### Crystals that contain indium compared by mean nearest-neighbour distance, formation energy and minimum direct gap

The following table gives calculated mean nearest-neighbour distance, formation energy and minimum direct gap for 17 crystals that contain indium. The calculations used PBEsol and were carried out in VASP 6.6.1. The mean atomic mass follows from the formula, so it does not depend on the method used.

\begin{tabular}{lrrrrr}
\hline
crystal & structure & mean nearest-neighbour distance (Å) & mean atomic mass (u) & formation energy (eV/atom) & minimum direct gap (eV) \\
\hline
AlGaIn2O6 & Imm2 & 1.857 & 42.23 & -2.0137 & 2.165 \\
LiTi2InO6 & R3 & 1.910 & 31.35 & -2.6596 & 3.375 \\
ScAl3In2N6 & P3m1 & 1.972 & 36.63 & -0.9280 & 0.754 \\
InAlN2 & P-6m2 & 2.053 & 42.45 & -0.4115 & 1.305 \\
In2O3 & C2/m & 2.090 & 55.53 & -1.5973 & 0.899 \\
Sc4Al2GaInN8 & Cmmm & 2.107 & 33.15 & -1.2764 & 0.777 \\
Ga6InN7 & R-3m & 2.132 & 45.09 & -0.1114 & 0.776 \\
AlIn3N4 & Pm-3m & 2.270 & 53.43 & -0.0698 & 1.555 \\
GaIn4N5 & R-3m & 2.272 & 59.90 & 0.1069 & 0.294 \\
Al2In2AsP3 & R3m & 2.439 & 56.43 & -0.3397 & 0.822 \\
InAgS2 & Pna2\_1 & 2.479 & 71.70 & -0.4289 & 0.404 \\
Al3In2SbAs4 & R3m & 2.509 & 73.20 & -0.2569 & 0.285 \\
AlIn3As2P2 & R3m & 2.523 & 72.90 & -0.2438 & 0.305 \\
AlIn2As3 & Cm & 2.543 & 80.23 & -0.2532 & 0.298 \\
In2Se3 & P6\_1 & 2.589 & 93.31 & -0.4907 & 0.987 \\
In2CdSe4 & spinel & 2.674 & 93.99 & -0.5236 & 0.274 \\
Al2InSb3 & Imm2 & 2.690 & 89.01 & -0.0961 & 0.799 \\
\hline
\end{tabular}

The mean nearest-neighbour distance spans a range from 1.857 Å for AlGaIn2O6 up to 2.690 Å for Al2InSb3. In most rows, a higher mean atomic mass is paired with a larger mean nearest-neighbour distance. Treat this as a tendency, not a rule. AlGaIn2O6 and Sc4Al2GaInN8 go against this tendency. The mean atomic mass of AlGaIn2O6 (42.23 u) is higher than that of Sc4Al2GaInN8 (33.15 u), yet its mean nearest-neighbour distance (1.857 Å) is smaller than the mean nearest-neighbour distance of Sc4Al2GaInN8 (2.107 Å).